We calculated the minimum direct gaps for 8 crystals that contain silicon, using PBE in Quantum ESPRESSO, and collected the results in the table that follows. Before any of this, the structures had been relaxed with a different method, r2SCAN. The mean atomic mass is just the formula worked out, not something the calculations produce.

| crystal | minimum direct gap (eV) | mean atomic mass (u) |
|---|---|---|
| SiGe5 (P3m1) | 0.34 | 65.21 |
| SiGe (P-6m2) | 0.51 | 50.36 |
| HfSiC2 (R3m) | 1.30 | 57.65 |
| HfTiSi2O8 (Pmmm) | 1.58 | 34.21 |
| SiGeSn2O8 (I-4) | 1.67 | 38.84 |
| SiGeO4 (P1) | 4.48 | 27.45 |
| SiO2 (P3_221) | 6.25 | 20.03 |
| Cs2SiF6 (Fm-3m) | 7.20 | 45.32 |

Of all the crystals here, the minimum direct gap is largest for Cs2SiF6 (7.20 eV) and smallest for SiGe5 (0.34 eV). On the whole, the larger the minimum direct gap, the lower the mean atomic mass, as a rule rather than without fail. An exception is Cs2SiF6: its minimum direct gap is larger than that of HfTiSi2O8 (7.20 eV against 1.58 eV), yet its mean atomic mass is higher (45.32 u against 34.21 u). The 4 crystals that contain germanium have a mean minimum direct gap of 1.75 eV, while the others average 4.08 eV.